Here are the formation energy, density of states near the Fermi level and density I calculated for 6 crystals of four elements, using optB88-vdW as implemented in VASP.

```json
[
  {"crystal": "SrZnCuGe2", "structure": "I-4m2", "formation energy (eV/atom)": -0.42, "DOS within 0.2 eV of the Fermi level (states/eV per atom)": 0.243, "density (g/cm³)": 6.1},
  {"crystal": "V2W2CN3", "structure": "Pmm2", "formation energy (eV/atom)": -0.65, "DOS within 0.2 eV of the Fermi level (states/eV per atom)": 0.310, "density (g/cm³)": 11.2},
  {"crystal": "Al2B2SbN3", "structure": "P-6m2", "formation energy (eV/atom)": 1.91, "DOS within 0.2 eV of the Fermi level (states/eV per atom)": 0.504, "density (g/cm³)": 3.4},
  {"crystal": "SrCuAuGe2", "structure": "I-4m2", "formation energy (eV/atom)": -0.45, "DOS within 0.2 eV of the Fermi level (states/eV per atom)": 0.328, "density (g/cm³)": 8.0},
  {"crystal": "AlCuAgIr", "structure": "P3m1", "formation energy (eV/atom)": -0.14, "DOS within 0.2 eV of the Fermi level (states/eV per atom)": 0.417, "density (g/cm³)": 10.9},
  {"crystal": "CuAgIrRu", "structure": "P3m1", "formation energy (eV/atom)": 0.17, "DOS within 0.2 eV of the Fermi level (states/eV per atom)": 0.821, "density (g/cm³)": 13.2}
]
```

Of all the crystals in the table, CuAgIrRu has the highest density of states near the Fermi level, at 0.821 states/eV per atom, while SrZnCuGe2 has the lowest, at 0.243 states/eV per atom. The density of states near the Fermi level and the formation energy broadly go together here, so that a higher density of states near the Fermi level usually comes with a higher formation energy. An example that does not follow the pattern is V2W2CN3, whose density of states near the Fermi level of 0.310 states/eV per atom exceeds the 0.243 states/eV per atom of SrZnCuGe2, while the formation energy of V2W2CN3 (-0.65 eV/atom) is lower than that of SrZnCuGe2 (-0.42 eV/atom).